The table lists shear modulus, density, lattice parameter b and lattice parameter a for 6 crystals of space group Ama2, calculated with SevenNet-0+D3(BJ) in SevenNet.

```
crystal,shear modulus (GPa),density (g/cm³),b (Å),a (Å)
Be2SiSnN4,108.92,4.8,6.020,5.9783
Al2SnO4,31.99,4.0,9.363,8.3451
GaCuS2,22.56,4.4,7.470,7.4975
CuInS2,15.50,4.8,7.739,7.7790
ZnIn2Se4,14.55,5.4,8.063,8.0595
In2CuAgS4,11.38,4.9,7.938,7.9302
```

Of all entries, Be2SiSnN4 has the highest shear modulus and In2CuAgS4 the lowest shear modulus, at 108.92 GPa and 11.38 GPa. In most cases a crystal with a higher density has a lower shear modulus. Compared with GaCuS2, Be2SiSnN4 has the higher density (4.8 g/cm³ against 4.4 g/cm³), yet its shear modulus of 108.92 GPa is higher than the 22.56 GPa of GaCuS2. The mean shear modulus is 13.81 GPa among the 3 crystals that contain indium and 54.49 GPa among the others.